**Band gap and lattice parameter a computed for crystals of space group Imm2 that contain arsenic**

Calculations with revPBE in SIESTA 5.4.2 give the band gap and lattice parameter a of the 11 crystals of space group Imm2 that contain arsenic shown in the table. The mean atomic mass follows from the formula alone and is not computed.

```
crystal     band gap (eV)   a (Å)  mean atomic mass (u)
GaIn2SbAs2          0.000  4.4433                    95
GaIn2As2N           0.000  3.9954                    77
Al3As2N             0.000  3.7588                    41
Ga2SbAsP2           0.000  4.0488                    66
GaIn2As2P           0.000  4.2563                    80
Ga2InAsP2           0.419  4.0901                    65
GaB2As3             0.790  3.6295                    53
Al3Sb2As            1.101  4.3194                    67
Al3SbAs2            1.242  4.2068                    59
AlGa2AsP2           1.421  3.9928                    51
Al3As2P             1.588  4.0327                    44
```

A higher mean atomic mass mostly goes with a larger lattice parameter a in this table. Compare GaIn2As2N and Al3SbAs2: the mean atomic mass is 77 u for GaIn2As2N and 59 u for Al3SbAs2, so GaIn2As2N has the higher mean atomic mass. Its lattice parameter a, however, is smaller: 3.9954 Å against 4.2068 Å. At one end of the lattice parameter a range stands GaIn2SbAs2 with 4.4433 Å. At the other end stands GaB2As3 with 3.6295 Å. For the 4 entries that contain antimony, the lattice parameter a averages 4.2546 Å. For all other entries it averages 3.9651 Å.